The following values of mean nearest-neighbour distance and effective electron mass were calculated for 8 crystals that contain molybdenum with rVV10, using VASP.

| crystal | mean nearest-neighbour distance (Å) | electron mass (mₑ) |
|---|---|---|
| SrMoGeO6 (P312) | 2.0050 | 0.8 |
| MoAsF (R3m) | 2.3403 | 1.0 |
| CrMo3O12 (Pm) | 1.7524 | 1.5 |
| WMoSe2S2 (P-6m2) | 2.5082 | 0.5 |
| Mo2SeS3 (P3m1) | 2.4608 | 0.7 |
| CaMoGeO6 (P312) | 1.9862 | 0.7 |
| BaMoGeO6 (P312) | 2.0278 | 0.8 |
| MoSe2 (P6_3/mmc) | 2.5738 | 0.6 |

In most cases, a larger mean nearest-neighbour distance goes with a smaller effective electron mass. The tendency does not hold for MoAsF and CaMoGeO6. The mean nearest-neighbour distance of MoAsF is larger, 2.3403 Å against 1.9862 Å, but its effective electron mass, 1.0 mₑ, is larger than that of CaMoGeO6, 0.7 mₑ. For the 3 crystals that contain selenium, the mean effective electron mass is 0.6 mₑ. For the remaining crystals it is 1.0 mₑ.